Using Quantum ESPRESSO 7.5 with PBE, the band gap, ionisation energy and electron affinity of 19 films that contain aluminium were calculated, and they are listed in the following table. The calculations used crystal structures that had been relaxed beforehand with PBEsol.

```
crystal,crystal structure,film,band gap (eV),ionisation energy (eV),electron affinity (eV)
Al2O3(0001),R-3c,13.0 Å,4.90,6.6,1.7
LiAlO2(001),P4_12_12,4.7 Å,3.54,6.1,2.5
AlCoO3(10-11),R-3,7.9 Å,0.20,5.8,5.6
AlP(110),zinc blende,5.8 Å,0.39,5.6,5.2
Al2InP3(010),Imm2,5.9 Å,0.40,5.5,5.2
AlAs(11-20),wurtzite,12.0 Å,1.54,5.4,3.8
LaAlH6(11-20),R-3m,9.7 Å,2.15,5.3,3.1
Al2SiO5(001),Cmcm,4.5 Å,2.81,5.2,2.4
Al2TeC(11-20),R3m,3.6 Å,1.46,5.0,3.5
Al2SbAs(11-20),R3m,10.5 Å,0.48,5.0,4.5
AlSb(110),–,"13 Å, Sb at the surface",0.63,4.8,4.2
GaAlSb2(11-20),R3m,13.0 Å,0.58,4.6,4.0
Al3BiAs2(100),I-4m2,8.3 Å,0.40,4.5,4.2
AlN(110),rock salt,15.7 Å,1.24,4.5,3.3
Al8In2O15(0001),–,"11 Å, In at the surface",2.06,4.5,2.4
GaAlN2(110),P4/mmm,8.3 Å,1.01,4.3,3.3
ScAlIn2N4(110),–,"9 Å, Al at the surface",0.20,4.3,4.1
Sc2AlN3(100),C2/m,9.2 Å,0.83,4.1,3.2
Sc2Al8O15(0001),–,"11 Å, Sc at the surface",1.83,3.0,1.1
```

As a tendency, the band gap decreases as the electron affinity increases, so crystals with a larger electron affinity mostly show a smaller band gap. The tendency does not hold for LiAlO2(001) and Sc2Al8O15(0001). Although the electron affinity of LiAlO2(001) is larger (2.5 eV against 1.1 eV), its band gap is larger (3.54 eV against 1.83 eV). Likewise, AlAs(11-20) has a larger electron affinity than Sc2AlN3(100) (3.8 eV and 3.2 eV), while its band gap is larger, with 1.54 eV compared with 0.83 eV. Taking the 6 crystals that contain oxygen separately, their mean band gap is 2.56 eV, compared with 0.87 eV for the remaining crystals.